**Calculated volume per atom and band gap for crystals that contain potassium**

For 10 crystals that contain potassium I computed the volume per atom and band gap with PBEsol in VASP, and the results are collected in the table below. The mean atomic mass does not depend on the calculations at all, as it is fixed by the formula.

| crystal | volume per atom (Å³) | band gap (eV) | mean atomic mass (u) |
|---|---|---|---|
| KCrP2O7 (C2) | 14.933 | 1.774 | 24.1 |
| K2AlIn (F-43m) | 28.660 | 0.000 | 55.0 |
| KAlTeS (Pmm2) | 31.646 | 0.000 | 56.4 |
| K2NbBiO6 (P4/mmm) | 13.651 | 0.000 | 47.6 |
| KHg2 (Imma) | 30.270 | 0.000 | 146.8 |
| KPb3 (Cu3Au type) | 30.675 | 0.000 | 165.2 |
| Rb2KAuO (P4/mmm) | 31.293 | 0.167 | 84.6 |
| K5BaSrSb3 (I-4m2) | 42.050 | 0.518 | 78.6 |
| KAlF4 (P4/mbm) | 13.111 | 7.072 | 23.7 |
| RbKBrF (Pmmm) | 26.588 | 4.445 | 55.9 |

There is a general tendency for the volume per atom to be larger where the mean atomic mass is higher, with some exceptions. The trend breaks for KHg2 relative to KAlTeS, where a higher mean atomic mass (146.8 u rather than 56.4 u) comes with a volume per atom that is smaller, namely 30.270 Å³ rather than 31.646 Å³. Looking at the volume per atom, the extremes are K5BaSrSb3 at 42.050 Å³ and KAlF4 at 13.111 Å³. The 3 crystals that contain oxygen have a mean volume per atom of 19.959 Å³, against 29.000 Å³ for the rest.